### Maximum atomic spin moment and mean nearest-neighbour distance of crystals that contain arsenic

The 18 crystals that contain arsenic in the following table were each treated with LDA in CP2K, and the table shows the calculated maximum atomic spin moment and mean nearest-neighbour distance.

\begin{tabular}{lrrr}
\hline
crystal & structure & max. spin moment of an atom (μB) & mean nearest-neighbour distance (Å) \\
\hline
NaMnAs & P4/nmm & 3.7 & 2.6385 \\
Mn2BiAs & P-6m2 & 3.3 & 2.5721 \\
VBiAs2Br2 & Pmm2 & 2.3 & 2.5525 \\
VAsSe4 & P-6m2 & 0.9 & 2.5481 \\
Mn2SbAs & P-6m2 & 3.1 & 2.5314 \\
Cr2AsIBr2 & Pmm2 & 3.5 & 2.4932 \\
CrAsSe3 & C2/m & 3.0 & 2.4757 \\
LaCo2As2 & I4/mmm & 0.8 & 2.4757 \\
CrAs & NiAs type & 2.5 & 2.4619 \\
MnAs & NiAs type & 2.8 & 2.4464 \\
FeAs & NiAs type & 1.0 & 2.3849 \\
MnAs & zinc blende & 3.8 & 2.3842 \\
Mn2AsP & P-6m2 & 2.4 & 2.3521 \\
MnAs & Pnma & 1.9 & 2.3133 \\
Mn2AsN & P-6m2 & 1.3 & 2.0963 \\
NiAs2O6 & P-31m & 1.6 & 1.8620 \\
Mn2As2O7 & C2/m & 4.7 & 1.7649 \\
CrAsO4 & Cmcm & 2.9 & 1.7360 \\
\hline
\end{tabular}

The maximum atomic spin moment ranges from 0.8 μB for LaCo2As2 to 4.7 μB for Mn2As2O7. Knowing the maximum atomic spin moment of a crystal in this table tells us little about its mean nearest-neighbour distance.